For 11 crystals of space group I4/mcm that contain tellurium, the following table gives the mean nearest-neighbour distance, lattice parameter c and density. These values come from calculations with PBEsol, carried out in GPAW 26.7.0. Mean atomic mass is included for comparison, but it comes from the formula and not from the calculations.

```
crystal,mean atomic mass (u),mean nearest-neighbour distance (Å),c (Å),density (g/cm³)
ZnPbTe2,132,2.85,6.9931,8.1
GaAuTe2,130,2.81,5.5842,8.6
InTe,121,2.99,7.0290,6.6
GaAgTe2,108,2.83,5.6401,7.1
KInTe2,102,3.02,7.2537,5.1
AlInTe2,99,2.82,6.6653,5.7
GaTe,99,2.81,6.5992,6.3
NaInTe2,98,2.98,7.1076,5.5
LiInTe2,94,2.95,7.0108,5.6
NaGaTe2,87,2.83,6.7470,5.2
KAlTe2,80,2.85,6.8942,4.3
```

KInTe2 stands out with a lattice parameter c of 7.2537 Å, the largest in the table, while the lattice parameter c of GaAuTe2, at 5.5842 Å, is the smallest. Crystals with a larger lattice parameter c tend to have a larger mean nearest-neighbour distance as well, although this is a tendency rather than a strict rule. A counterexample is provided by AlInTe2, whose lattice parameter c of 6.6653 Å is larger than the 5.6401 Å of GaAgTe2, while its mean nearest-neighbour distance (2.82 Å) is nevertheless smaller than the 2.83 Å of GaAgTe2.